The table below collects the defect formation energy and gap between filled and empty levels for 7 cadmium interstitials, computed with r2SCAN in GPAW.

| crystal | crystal structure | defect | defect formation energy (eV) | gap between filled and empty levels (eV) |
|---|---|---|---|---|
| MgCd3Se2S2 | Cmm2 | Cd interstitial, cell of 33 atoms | 2.76 | 0.9 |
| CdS | wurtzite | Cd interstitial, cell of 37 atoms | 2.54 | 0.0 |
| Cd3Se2S | I-4m2 | Cd interstitial, cell of 31 atoms | 2.45 | 0.6 |
| ZnCdSe2 | R3m | Cd interstitial, cell of 29 atoms | 2.27 | 0.8 |
| In2CdSe4 | I-4 | Cd interstitial, cell of 36 atoms | 1.61 | 0.0 |
| Cd2AsP3 | C2 | Cd interstitial, cell of 25 atoms | 1.54 | 0.0 |
| Cd5HgSe3S3 | P3m1 | Cd interstitial, cell of 37 atoms | 0.82 | 1.0 |

If we look down the defect formation energy column, the Cd interstitial in MgCd3Se2S2 has the highest defect formation energy, 2.76 eV, while the Cd interstitial in Cd5HgSe3S3 has the lowest defect formation energy, 0.82 eV. Here the gap between filled and empty levels doesn't say much about the defect formation energy, and the two don't line up in any clear way.

The defects are neutral, and their energies are for atoms exchanged with the pure elements.